This table collects calculated band gaps for 14 crystals that contain sulfur. The method throughout is HSE06, and the program is VASP. All structures were first relaxed with r2SCAN. Only then were the listed properties calculated, with a different method. The mean atomic mass listed here follows from the formula alone and is not an output of the calculations.

| crystal | structure | mean atomic mass (u) | band gap (eV) |
|---|---|---|---|
| Sr2CaS3 | P-3m1 | 52 | 3.4 |
| Mg2TeS | I-42d | 52 | 3.4 |
| BeAg2GeS4 | I-42m | 53 | 1.9 |
| GaInS3 | P6_3/mmc | 56 | 0.9 |
| Zn3SeS2 | Imm2 | 57 | 3.0 |
| Sc4ZnAs4S | R3m | 58 | 2.0 |
| AlCuTeS | P-4 | 63 | 2.2 |
| Cu2HgGeS4 | I-4 | 66 | 1.3 |
| BaSnS3 | P4mm | 70 | 0.0 |
| CuAu2PS4 | I-4 | 77 | 1.4 |
| GaCuHg2S4 | I-4 | 83 | 1.0 |
| CdGeTeS | R3m | 86 | 0.6 |
| Cd5TeSe3S | Pm | 96 | 1.2 |
| CdHg4S5 | Imm2 | 108 | 0.7 |

As a rule, crystals with a larger band gap have a lower mean atomic mass, though the tendency is not strict. Compare CuAu2PS4 with GaInS3: the band gap of CuAu2PS4 is larger (1.4 eV against 0.9 eV), while its mean atomic mass is higher (77 u against 56 u). This runs against the tendency. The 3 crystals that contain cadmium have a mean band gap of 0.8 eV. For the others the mean is 1.9 eV.

These results do not tell us whether every crystal here can be made. A few of them exist only on paper.